# Surface energy and mean nearest-neighbour distance across films with (11-20) faces

Let's look at 8 films with (11-20) faces. We use LAMMPS 22 Jul 2025 with EAM to calculate their surface energy and mean nearest-neighbour distance, and the table sums them up.

| crystal | crystal structure | film | surface energy (J/m²) | mean nearest-neighbour distance (Å) |
|---|---|---|---|---|
| FeCo2Ni4(11-20) | R-3m | 4.9 Å | 2.1 | 2.4642 |
| AlNi(11-20) | R-3m | 8.2 Å | 1.7 | 2.4676 |
| Al3Ni(11-20) | R-3m | 5.7 Å | 1.3 | 2.5431 |
| NiAg(11-20) | WC type | 6.8 Å | 1.2 | 2.5434 |
| Al2CuAg(11-20) | R3m | 4.3 Å | 1.3 | 2.6549 |
| AuPt(11-20) | WC type | 9.7 Å | 1.6 | 2.6766 |
| TiAl(11-20) | WC type | 8.5 Å | 1.3 | 2.7701 |
| MgAl(11-20) | R-3m | 9.1 Å | 0.7 | 2.7917 |

If we scan the mean nearest-neighbour distance column, MgAl(11-20) comes out on top and FeCo2Ni4(11-20) ends up at the bottom. If we compare any two crystals, the one with the higher surface energy most often has the smaller mean nearest-neighbour distance. One exception shows up with AuPt(11-20) and Al3Ni(11-20): AuPt(11-20) has the higher surface energy (1.6 J/m² against 1.3 J/m²), and still its mean nearest-neighbour distance is larger, 2.6766 Å against 2.5431 Å.